This memo collects calculated defect formation energy and maximum shift of a host atom for 9 oxygen interstitials in crystals that contain oxygen. The calculations were run with MACE-MPA-0 in MACE.

```
crystal	crystal structure	defect	defect formation energy (eV)	max. shift of a host atom (Å)
Al2O3	C2/m	O interstitial, cell of 31 atoms	2.3	0.4
Zn4SiSnO8	I-4	O interstitial, cell of 29 atoms	1.6	0.4
MgZnO2	Amm2	O interstitial, −0.5% biaxial strain in the (10-10) plane, cell of 33 atoms	1.5	0.8
Zr2HfTiO8	P-42m	O interstitial, cell of 25 atoms	2.1	0.6
BeO	wurtzite	O interstitial, cell of 37 atoms	9.3	0.7
ScInCu2O4	R-3m	O interstitial, cell of 33 atoms	-0.4	0.3
GaAgO2	R-3m	O interstitial, cell of 29 atoms	1.7	0.3
ZrHf3O8	Pmm2	O interstitial, cell of 25 atoms	2.1	0.6
ZnO	wurtzite	O interstitial, cell of 37 atoms	1.7	0.7
```

There is no clear connection between the maximum shift of a host atom and the defect formation energy of these crystals. Of the crystals in the table, the O interstitial in BeO has the highest defect formation energy, at 9.3 eV, and the O interstitial in ScInCu2O4 has the lowest, at −0.4 eV. Defect energies are for neutral defects, with atoms exchanged with the pure elements.